# Computed mean nearest-neighbour distance, minimum direct gap and ionisation energy for films with (110) faces

The table lists the mean nearest-neighbour distance, minimum direct gap and ionisation energy of 14 films with (110) faces, calculated with r2SCAN in VASP.

| crystal | crystal structure | film | mean nearest-neighbour distance (Å) | minimum direct gap (eV) | ionisation energy (eV) |
|---|---|---|---|---|---|
| CuCl(110) | zinc blende | 9.4 Å | 2.26 | 1.5 | 5.3 |
| HfSnS4(110) | Imma | 7.8 Å | 2.44 | 1.2 | 6.4 |
| AlSb(110) | zinc blende | 17.6 Å | 2.67 | 1.5 | 5.1 |
| CdZnS2(110) | I-42d | 7.9 Å | 2.34 | 2.5 | 6.3 |
| AlP(110) | zinc blende | 11.6 Å | 2.34 | 2.0 | 6.0 |
| SiO2(110) | rutile | 11.9 Å | 1.72 | 4.8 | 8.3 |
| AlN(110) | zinc blende | 6.2 Å | 1.82 | 3.2 | 5.9 |
| LiInO2(110) | I4_1/amd | 6.1 Å | 1.94 | 2.1 | 5.7 |
| SrMgSe2(110) | P4/mmm | 14.8 Å | 2.83 | 1.6 | 4.6 |
| AlCuS2(110) | I-42d | 3.7 Å | 2.20 | 3.2 | 6.1 |
| ScNiSb(110) | half-Heusler | 4.3 Å | 2.43 | 0.6 | 3.9 |
| YAsO4(110) | I4_1/amd | 10.0 Å | 1.79 | 4.3 | 7.9 |
| AlAs(110) | zinc blende | 12.1 Å | 2.44 | 2.0 | 5.6 |
| TaNO(110) | P2_1/c | 7.0 Å | 1.97 | 2.3 | 5.6 |

Crystals with a larger mean nearest-neighbour distance tend to have a smaller minimum direct gap. SrMgSe2(110) and ScNiSb(110) are one exception to this tendency: SrMgSe2(110) has the larger mean nearest-neighbour distance (2.83 Å against 2.43 Å), yet its minimum direct gap is larger (1.6 eV against 0.6 eV). The mean nearest-neighbour distance ranges from 1.72 Å for SiO2(110) to 2.83 Å for SrMgSe2(110).